Calculations with LDA in FLEUR gave the band gaps of 10 crystals that contain phosphorus, which are listed in the table. All crystal structures came from an earlier relaxation with PBE. Mean atomic masses were taken from the formulas, not from the calculations.

| crystal | mean atomic mass (u) | band gap (eV) |
|---|---|---|
| Al2AsP (P3m1) | 40.0 | 1.5 |
| Al3GaAs2P2 (Pm) | 45.3 | 1.4 |
| Al3InAs2P2 (Pm) | 50.9 | 1.0 |
| MoP2 (C2/m) | 52.6 | 0.0 |
| FeMoP2 (P-3m1) | 53.4 | 0.0 |
| Ga3InP4 (R3m) | 56.0 | 0.7 |
| Al3Sb2P (I4/mmm) | 59.2 | 0.0 |
| In2PCl (Pmn2_1) | 74.0 | 0.4 |
| In3Sb2P (Cmcm) | 103.2 | 0.0 |
| SnPbBiP (R3m) | 141.5 | 0.0 |

The 3 crystals that contain arsenic had a mean band gap of 1.3 eV, the others one of 0.2 eV. Where the band gap was larger, the mean atomic mass was mostly lower. An example that did not follow was In2PCl against MoP2. The band gap was 0.4 eV for In2PCl and 0.0 eV for MoP2, yet the mean atomic mass of In2PCl (74.0 u) was higher than that of MoP2 (52.6 u). Calculations of this kind do not show whether a crystal can be made, and some of the crystals here exist only on paper.